# Calculated electron affinity, ionisation energy, band gap and surface energy of films that contain carbon

The table below lists the electron affinity, ionisation energy, band gap and surface energy of 6 films that contain carbon, all calculated at the PBEsol level with VASP 6.6.1.

```json
[
  {"crystal": "CsCNO(100)", "crystal structure": "Pnma", "film": "3.9 Å", "electron affinity (eV)": 1.35, "ionisation energy (eV)": 5.900, "band gap (eV)": 4.55, "surface energy (J/m²)": 0.10},
  {"crystal": "KCaCO3F(11-20)", "crystal structure": "P-6m2", "film": "12.7 Å", "electron affinity (eV)": 1.69, "ionisation energy (eV)": 5.807, "band gap (eV)": 4.12, "surface energy (J/m²)": 0.46},
  {"crystal": "LiC(010)", "crystal structure": "Immm", "film": "12.1 Å", "electron affinity (eV)": 3.61, "ionisation energy (eV)": 6.221, "band gap (eV)": 2.61, "surface energy (J/m²)": 0.94},
  {"crystal": "Si3Ge2C(11-20)", "crystal structure": "P3m1", "film": "3.6 Å", "electron affinity (eV)": 4.41, "ionisation energy (eV)": 4.942, "band gap (eV)": 0.53, "surface energy (J/m²)": 0.61},
  {"crystal": "HfSiC2(11-20)", "crystal structure": "R3m", "film": "11.5 Å", "electron affinity (eV)": 3.17, "ionisation energy (eV)": 3.645, "band gap (eV)": 0.47, "surface energy (J/m²)": 1.48},
  {"crystal": "GeSnPbC(11-20)", "crystal structure": "P3m1", "film": "4.0 Å", "electron affinity (eV)": 4.05, "ionisation energy (eV)": 4.489, "band gap (eV)": 0.43, "surface energy (J/m²)": 0.50}
]
```

Of the crystals in the table, CsCNO(100) has the largest band gap, at 4.55 eV, and GeSnPbC(11-20) the smallest, at 0.43 eV. The ionisation energy and the band gap broadly rise together: where the one is higher, the other is usually larger as well. Compare LiC(010) with CsCNO(100). With 6.221 eV against 5.900 eV, LiC(010) has a higher ionisation energy, yet its band gap of 2.61 eV is smaller than the 4.55 eV of CsCNO(100).